### Crystals that contain nitrogen, Poisson's ratio and Young's modulus

Below are the Poisson's ratio and Young's modulus of 9 crystals that contain nitrogen. All values were calculated with PET-OMAD-S, using UPET.

```
crystal      structure  Poisson's ratio  Young's modulus (GPa)
Si3Ge3N8          R-3m           0.1927                    494
AlBN2            P-4m2           0.2370                    412
Sc4AlN5           R-3m           0.2029                    372
YSc4N5          I4/mmm           0.1849                    361
Si3N4           P6_3/m           0.3023                    280
ScInN2          P4/nmm           0.2451                    280
AlBPN              R3m           0.2467                    252
SrCaBrN           P2/m           0.2330                     82
AlIn5Sb4AsN         Pm           0.3183                     54
```

The Poisson's ratio ranges from 0.1849 for YSc4N5 to 0.3183 for AlIn5Sb4AsN. A higher Young's modulus generally goes with a lower Poisson's ratio. An exception: Si3N4, with a higher Young's modulus than SrCaBrN (280 GPa against 82 GPa), has a Poisson's ratio of 0.3023, which is higher than the 0.2330 of SrCaBrN. The 3 crystals that contain scandium have a mean Poisson's ratio of 0.2110. The others have a mean of 0.2550.